This entry collects surface energy and work function for 8 films that contain indium. None of the values is measured: I calculated all of them in VASP 6.6.1 with PBE.

| crystal | crystal structure | film | surface energy (J/m²) | work function (eV) |
|---|---|---|---|---|
| Ca2InN(001) | Cmcm | 12.5 Å | 0.567 | 3.202 |
| YIn2N3(10-10) | P-3m1 | 11.8 Å | 2.142 | 4.828 |
| In3Cd(0001) | P6_3/mmc | 5.4 Å | 0.299 | 3.955 |
| In3Pd2(10-10) | P-3m1 | 8.0 Å | 0.950 | 4.247 |
| Li3GaIn(11-20) | R3m | 11.5 Å | 0.674 | 3.875 |
| Mg3ZnIn2(010) | P-62m | 9.9 Å | 0.546 | 3.637 |
| Al3InCu2(110) | Fmm2 | 4.4 Å | 0.874 | 4.302 |
| InAg3(100) | I4/mmm | 4.2 Å | 0.698 | 4.159 |

No crystal here exceeds the work function of YIn2N3(10-10), which is 4.828 eV, and none falls below that of Ca2InN(001), which is 3.202 eV. On the whole, the work function is larger where the surface energy is higher. Compare Ca2InN(001) and In3Cd(0001). Although the surface energy of Ca2InN(001) (0.567 J/m²) is higher than that of In3Cd(0001) (0.299 J/m²), the work function of Ca2InN(001) (3.202 eV) is smaller than that of In3Cd(0001) (3.955 eV).